Formation energies of crystals of three elements

The following 8 crystals of three elements are listed with their formation energies, as calculated with PBE in the program GPAW. The column for mean atomic mass is derived from the formula rather than from the calculations.

| crystal | structure | mean atomic mass (u) | formation energy (eV/atom) |
|---|---|---|---|
| Te2SeO9 | P-3m1 | 39.85 | −0.3584 |
| Al2CoNi | P4/mmm | 42.90 | −0.6117 |
| Al8Cu3Pt | C2 | 50.13 | −0.3030 |
| YAlGe | I4_1md | 62.84 | −0.6072 |
| AlGaSe3 | C2/m | 66.72 | −0.6421 |
| Zn6Se5S | C2/m | 68.27 | −0.4163 |
| Zn3Ga2Pt3 | Pm | 115.10 | −0.4481 |
| Pb4TeS3 | Cm | 131.57 | −0.4781 |

The mean atomic mass does not follow the formation energy in any clear way for these crystals. Grouping the table shows a mean formation energy of −0.5410 eV/atom among the 4 crystals that contain aluminium and of −0.4252 eV/atom among the remainder. The formation energy ranges from −0.6421 eV/atom for AlGaSe3 to −0.3030 eV/atom for Al8Cu3Pt.